### Point defects in crystals that contain boron compared by defect formation energy and maximum shift of a host atom

This table covers 19 point defects in crystals that contain boron. The defect formation energy and maximum shift of a host atom shown for each were calculated with MACE-MPA-0+D3(BJ), with MACE 0.3.16 as the code.

| crystal | crystal structure | defect | defect formation energy (eV) | max. shift of a host atom (Å) |
|---|---|---|---|---|
| B4PN3 | P-43m | P vacancy, cell of 63 atoms | 0.682 | 0.2 |
| AlB2P3 | Cmc2_1 | P-on-B antisite, cell of 72 atoms | 1.090 | 0.2 |
| Ga5BAs6 | P3m1 | Li interstitial, cell of 49 atoms | -0.898 | 0.8 |
| Al4GaB3P8 | Cm | P vacancy (site 1 of 6), cell of 31 atoms | 1.418 | 0.5 |
| AlB2PN2 | Cm | N vacancy (next to 2 B), cell of 35 atoms | 3.110 | 0.5 |
| B6As | R-3m | As vacancy, cell of 55 atoms | 4.359 | 0.1 |
| KBe2BO3F2 | R32 | O interstitial, cell of 37 atoms | 1.823 | 0.5 |
| BPS4 | I222 | P-on-S antisite, +2.4% biaxial strain in the (001) plane, cell of 36 atoms | 1.614 | 0.2 |
| Al4BAs5 | R3m | As-on-Al antisite (site 2 of 4), cell of 40 atoms | 1.787 | 0.1 |
| NaBH8O7 | P-1 | O vacancy (site 5 of 7), cell of 33 atoms | 3.953 | 1.2 |
| BN | – | B vacancy, sheet, cell of 31 atoms | 3.674 | 0.1 |
| Al3BAs4 | R3m | As-on-B antisite, cell of 32 atoms | -0.903 | 0.3 |
| Al3BN4 | P-42m | H interstitial, +2.4% biaxial strain in the (001) plane, cell of 33 atoms | 0.210 | 0.5 |
| Al2In2BAs5 | Cm | As-on-Al antisite (site 2 of 2), cell of 30 atoms | 1.606 | 0.2 |
| BPO4 | I-4 | P vacancy, cell of 47 atoms | 15.264 | 0.2 |
| Na3BN2 | P2_1/c | B interstitial, cell of 25 atoms | 2.231 | 1.3 |
| B6AsP5 | Cm | As-on-P antisite (site 5 of 5), cell of 36 atoms | 0.921 | 0.1 |
| Al2Ga2BP5 | R3m | P vacancy (next to 3 B and 1 Ga), cell of 29 atoms | 1.362 | 0.8 |
| Al3BAs2P2 | P3m1 | As-on-Al antisite (next to 4 As), cell of 32 atoms | 1.226 | 0.1 |

The defect formation energy is highest for the P vacancy in BPO4 (15.264 eV) and lowest for the As-on-B antisite in Al3BAs4 (-0.903 eV). The maximum shift of a host atom and the defect formation energy appear unrelated in this table, at least in any clear way. Among the 3 crystals that contain oxygen, the mean defect formation energy comes to 7.013 eV. The other crystals reach a mean of 1.468 eV. All defects here are neutral. Their energies assume atoms are exchanged with the pure elements.